**Elastic constant C33, Drude plasma energy and minimum optical phonon frequency in a set of crystals of space group P3m1**

Calculations with PBEsol, run in VASP 6.6.1, provide the elastic constant C33, Drude plasma energy and minimum optical phonon frequency of the 8 crystals of space group P3m1 listed below.

```
crystal,C33 (GPa),Drude plasma energy (eV),min. optical phonon at Γ (cm⁻¹)
In3NiPd,215.2,5.4,96.12
MnFeNi,547.8,5.9,122.21
TiNbN,428.3,2.4,175.59
AlCuPt2,361.9,5.6,54.10
InAg2Au,156.8,7.0,46.81
AlCoCu,284.8,4.9,112.31
InAuPdSn,178.4,7.1,83.62
GaCuAg,192.0,8.5,70.80
```

At the upper end of the range of elastic constants C33 stands MnFeNi with 547.8 GPa, and at the lower end InAg2Au with 156.8 GPa. As a rule, those crystals whose minimum optical phonon frequency is higher also have an elastic constant C33 that is higher. Not every crystal fits. In3NiPd has a higher minimum optical phonon frequency than AlCuPt2 (96.12 cm⁻¹ against 54.10 cm⁻¹), but a lower elastic constant C33 (215.2 GPa against 361.9 GPa).